### Minimum direct gaps for a set of crystals that contain lanthanum

For 9 crystals that contain lanthanum, we calculated the minimum direct gaps with r2SCAN as implemented in GPAW 26.7.0. The column for mean atomic mass is derived from the formula, not from the calculations. Calculations such as these cannot show whether every crystal in the set can be made. Some are known only on paper.

| crystal | structure | mean atomic mass (u) | minimum direct gap (eV) |
|---|---|---|---|
| LaYH6O6 | P-6 | 24 | 4.36 |
| NaLaTi2O6 | I-42m | 35 | 2.50 |
| NaLaCo4O8 | F-43m | 38 | 1.87 |
| LaYAl2O6 | R32 | 38 | 5.09 |
| LaYAl2O6 | Imm2 | 38 | 4.66 |
| LaYNb2O8 | P2 | 45 | 4.07 |
| La2YScO6 | P-3m1 | 51 | 2.49 |
| NaLaW2O8 | I-4 | 55 | 4.58 |
| LaTaPb2O6 | C2/m | 83 | 2.38 |

LaYAl2O6 (R32) shows the largest minimum direct gap, 5.09 eV. At the other end, NaLaCo4O8 has the smallest minimum direct gap, 1.87 eV. No consistent trend connects the mean atomic mass with the minimum direct gap in this table.